The following density, density of states near the Fermi level and volume per atom of 18 crystals of two elements come from calculations I ran in VASP with PBE. Note on the table: the mean atomic mass is taken from the formula and is not a calculated quantity.

| crystal | structure | mean atomic mass (u) | density (g/cm³) | DOS within 0.2 eV of the Fermi level (states/eV per atom) | volume per atom (Å³) |
|---|---|---|---|---|---|
| Li2F | CdI2 type | 10.96 | 1.496 | 0.1 | 12.16 |
| TiB | rock salt | 29.34 | 4.189 | 0.6 | 11.63 |
| Fe4Co3 | R-3m | 57.17 | 8.282 | 1.1 | 11.46 |
| NiCu5 | P2/m | 62.74 | 8.864 | 0.4 | 11.75 |
| ZnCu4 | P-6m2 | 63.91 | 8.527 | 0.3 | 12.45 |
| Co5Pd | P-6m2 | 66.85 | 9.463 | 0.9 | 11.73 |
| SrCu5 | P6/mmm | 67.56 | 6.857 | 0.5 | 16.36 |
| Ge7Sn | Cm | 78.39 | 5.133 | 0.0 | 25.36 |
| TiPd2 | I4/mmm | 86.90 | 9.265 | 0.7 | 15.58 |
| NiSn | CsCl type | 88.70 | 8.902 | 0.6 | 16.55 |
| SbSe | rock salt | 100.37 | 6.188 | 0.7 | 26.93 |
| ZrPd5 | F-43m | 103.89 | 10.389 | 0.7 | 16.61 |
| Ta2Se5 | Cmmm | 108.11 | 6.236 | 0.6 | 28.79 |
| Cu3Pt2 | I4/mmm | 116.16 | 14.311 | 0.6 | 13.48 |
| SiPb | wurtzite | 117.64 | 6.320 | 0.1 | 30.91 |
| Pt2Ge3 | P-3m1 | 121.61 | 10.984 | 0.5 | 18.39 |
| IrTe2 | C2/m | 149.14 | 10.046 | 0.2 | 24.65 |
| Sn5Bi3 | R3m | 152.56 | 8.007 | 0.5 | 31.64 |

Where the mean atomic mass is higher, the volume per atom tends to be larger too. Cu3Pt2 and Ge7Sn go against this: Cu3Pt2 has the higher mean atomic mass of the two (116.16 u against 78.39 u), yet its volume per atom is smaller (13.48 Å³ against 25.36 Å³).

There is a further exception in my results. For Pt2Ge3 I obtain a mean atomic mass of 121.61 u and a volume per atom of 18.39 Å³, whereas for SbSe the values are 100.37 u and 26.93 Å³. So Pt2Ge3 has the higher mean atomic mass, yet its volume per atom is smaller than that of SbSe. With mean atomic mass values of 116.16 u and 117.64 u, Cu3Pt2 and SiPb are almost equal in this respect, yet their volume per atom differs clearly: 13.48 Å³ against 30.91 Å³.

I expect the volumes from PBE to be slightly too large and the densities therefore slightly too low.